This table holds calculated density and mean nearest-neighbour distance for 17 crystals that contain oxygen. The calculations used MACE-MPA-0+D3(BJ) and were run in MACE. Mean atomic masses are taken from the formulas and are not calculated results.

| crystal | mean atomic mass (u) | density (g/cm³) | mean nearest-neighbour distance (Å) |
|---|---|---|---|
| ScGa3O6 (R32) | 35.0 | 5.6 | 1.955 |
| MgZnSn2O4 (P4/nmm) | 48.9 | 5.5 | 2.063 |
| Mg3H4O5 (P-3m1) | 13.1 | 2.6 | 1.346 |
| NbCuO3 (R-3) | 40.9 | 5.8 | 1.959 |
| HfSnPb2O6 (Amm2) | 80.8 | 9.5 | 2.146 |
| TaAlO4 (I4_1md) | 45.3 | 7.2 | 1.918 |
| TiO2 (P3_121) | 26.6 | 2.4 | 1.825 |
| Zn2P2O7 (C2/m) | 27.7 | 4.2 | 1.626 |
| LiInO2 (I4_1/amd) | 38.4 | 5.8 | 2.183 |
| SiC2O6 (C2) | 16.5 | 3.1 | 1.405 |
| BaAl2SnO6 (R32) | 40.6 | 5.9 | 2.012 |
| TaNbO5 (P1) | 50.6 | 6.4 | 1.945 |
| GeSnO4 (P-42_1m) | 42.6 | 6.5 | 1.936 |
| GaSiO3 (P-31m) | 29.2 | 4.2 | 1.816 |
| LuAl3O6 (Cm) | 35.2 | 5.4 | 1.826 |
| Si3As2O9 (P6_3/m) | 27.0 | 3.2 | 1.661 |
| As2O3 (P2_1/c) | 39.6 | 4.0 | 1.819 |

In this set, LiInO2 has the largest mean nearest-neighbour distance and Mg3H4O5 the smallest mean nearest-neighbour distance, with values of 2.183 Å and 1.346 Å. Crystals with a larger mean nearest-neighbour distance mostly have a higher mean atomic mass as well. LiInO2 does not follow this: its mean nearest-neighbour distance is larger than that of TaNbO5 (2.183 Å against 1.945 Å), yet its mean atomic mass is lower (38.4 u against 50.6 u).